# Point defects in crystals that contain titanium, density of states near the Fermi level, distance to the site's neighbours and maximum atomic spin moment

Data: density of states near the Fermi level, distance to the site's neighbours and maximum atomic spin moment of 6 point defects in crystals that contain titanium, each value calculated in VASP 6.6.1 with rev-vdW-DF2.

| crystal | crystal structure | defect | DOS within 0.4 eV of the Fermi level (states/eV per atom) | mean distance to neighbours (Å) | max. spin moment of an atom (μB) |
|---|---|---|---|---|---|
| TiMoS4 | P-6m2 | V-doped, cell of 24 atoms | 0.3 | 2.361 | 0.7 |
| TiMoTeS3 | P3m1 | Sb-doped, cell of 24 atoms | 0.4 | 2.496 | 0.1 |
| Ti2TaMoSe8 | Pmm2 | Mn-doped, cell of 24 atoms | 0.5 | 2.499 | 2.6 |
| TiPtTe2Se2 | P-3m1 | 12.5% Br | 0.6 | 2.710 | 0.2 |
| TiCl3 | R-3 | 12.5% Sn | 0.5 | 2.726 | 0.8 |
| TiMoTe2S2 | P-6m2 | Al-doped, cell of 24 atoms | 0.7 | 2.825 | 0.2 |

- In the table, Al-doped TiMoTe2S2 has the largest distance to the site's neighbours, at 2.825 Å, and V-doped TiMoS4 has the smallest distance to the site's neighbours, at 2.361 Å.
- The density of states near the Fermi level and the distance to the site's neighbours tend to rise together.
- An exception: TiPtTe2Se2 with 12.5% Br, with a higher density of states near the Fermi level than TiCl3 with 12.5% Sn (0.6 states/eV per atom against 0.5 states/eV per atom), has a distance to the site's neighbours of 2.710 Å, which is smaller than the 2.726 Å of TiCl3 with 12.5% Sn.
- The 3 crystals that contain tellurium have a mean distance to the site's neighbours of 2.677 Å. The others have a mean of 2.529 Å.